Calculated work function and density of states near the Fermi level of films with (110) faces

The table lists the work function and density of states near the Fermi level of 7 films with (110) faces, as calculated with r2SCAN in the unnamed code. Before the values were calculated, the structures were relaxed with PBE.

| crystal | crystal structure | film | work function (eV) | DOS within 0.2 eV of the Fermi level (states/eV per atom) |
|---|---|---|---|---|
| Zn2NiPd(110) | Pmmm | 6.5 Å | 4.724 | 0.4 |
| Pd4Pt2Si2Ge(110) | Amm2 | 5.2 Å | 4.711 | 0.4 |
| CoNiSi2(110) | – | 9 Å, Co at the surface | 4.947 | 0.5 |
| ScAg2(110) | I4/mmm | 12.6 Å | 4.103 | 0.6 |
| Ti3CoPd2Ge3(110) | Amm2 | 3.5 Å | 4.236 | 0.8 |
| LaMg(110) | CsCl type | 8.4 Å | 3.274 | 0.9 |
| TiAl(110) | – | 8 Å, Al at the surface | 4.108 | 1.0 |

For the 3 entries that contain palladium, the mean density of states near the Fermi level comes to 0.5 states/eV per atom. The other entries give a mean of 0.8 states/eV per atom. A tendency is seen for the work function to fall as the density of states near the Fermi level rises: a higher density of states near the Fermi level mostly goes with a smaller work function. This tendency is not followed by CoNiSi2(110) and Pd4Pt2Si2Ge(110). Although CoNiSi2(110) has the higher density of states near the Fermi level (0.5 states/eV per atom, compared with 0.4 states/eV per atom for Pd4Pt2Si2Ge(110)), its work function of 4.947 eV is larger than the 4.711 eV of Pd4Pt2Si2Ge(110).